The table below lists the band gap, volume per atom, lattice parameter c and effective electron mass of 8 crystals of space group Cmc2_1, all calculated with LDA in CP2K.

| crystal | band gap (eV) | volume per atom (Å³) | c (Å) | electron mass (mₑ) |
|---|---|---|---|---|
| MgZn2O3 | 1.4 | 11.61 | 5.15 | 0.23 |
| YAl2N3 | 2.1 | 12.02 | 5.06 | 0.57 |
| Na2GeO3 | 3.2 | 13.14 | 4.82 | 0.41 |
| Ge2N2O | 3.3 | 13.28 | 5.05 | 0.35 |
| Ti2N2O | 2.1 | 15.82 | 5.40 | 0.90 |
| GaInSeS2 | 1.2 | 22.48 | 6.16 | 0.14 |
| Mg3TeSe2 | 2.2 | 28.11 | 6.98 | 0.16 |
| Ag2SiTe3 | 0.5 | 29.02 | 7.13 | 0.08 |

On the whole, crystals with a larger effective electron mass have a smaller lattice parameter c, though there are exceptions. One exception is Ti2N2O compared with Ge2N2O. Although the effective electron mass of Ti2N2O is larger, at 0.90 mₑ against 0.35 mₑ, its lattice parameter c of 5.40 Å is larger than the 5.05 Å of Ge2N2O.

Of all the crystals listed, Ti2N2O has the largest effective electron mass (0.90 mₑ) and Ag2SiTe3 the smallest (0.08 mₑ). If we separate out the 3 crystals that contain nitrogen, their mean effective electron mass is 0.61 mₑ, against 0.20 mₑ for the rest.